We start with 12 crystals that contain titanium. Their mean nearest-neighbour distance and density were calculated with PBEsol in Quantum ESPRESSO 7.5, and the table shows the results. Do not mistake the mean atomic mass for a computed property, because it comes straight from the formula of each crystal.

```
crystal             mean nearest-neighbour distance (Å)  mean atomic mass (u)  density (g/cm³)
LiTiO2 (P4/mmm)                                   1.971                    22              4.3
Ti8Al4CN3 (P-3m1)                                 2.256                    34              4.3
Ti3Si (Pmmn)                                      2.664                    43              4.7
HfTi3O8 (Cm)                                      1.876                    38              5.0
Ti2CN (P-3m1)                                     2.126                    30              5.2
Ba2SrTi3O9 (Cmmm)                                 2.128                    43              5.9
Ba2TiMnO6 (Fm-3m)                                 2.109                    47              6.5
ZrTi2MoN4 (P4/mmm)                                2.108                    42              6.9
HfTiC2 (Cmmm)                                     2.174                    63              8.9
HfTi (CsCl type)                                  2.906                   113             10.0
Ti3Al2W3 (R32)                                    2.554                    94             10.1
TiPd3 (I4/mmm)                                    2.741                    92             10.5
```

As a rule, though not without exceptions, the crystals whose mean atomic mass is higher also have a larger mean nearest-neighbour distance. One exception is worth pointing out: Ba2TiMnO6 has a higher mean atomic mass than Ti8Al4CN3 (47 u against 34 u), but its mean nearest-neighbour distance is smaller, 2.109 Å compared with 2.256 Å. HfTi stands out with the largest mean nearest-neighbour distance in the table (2.906 Å), while the smallest mean nearest-neighbour distance belongs to HfTi3O8 (1.876 Å).

Whether all of these crystals can be made is not something these calculations can answer. Some of them exist only on paper.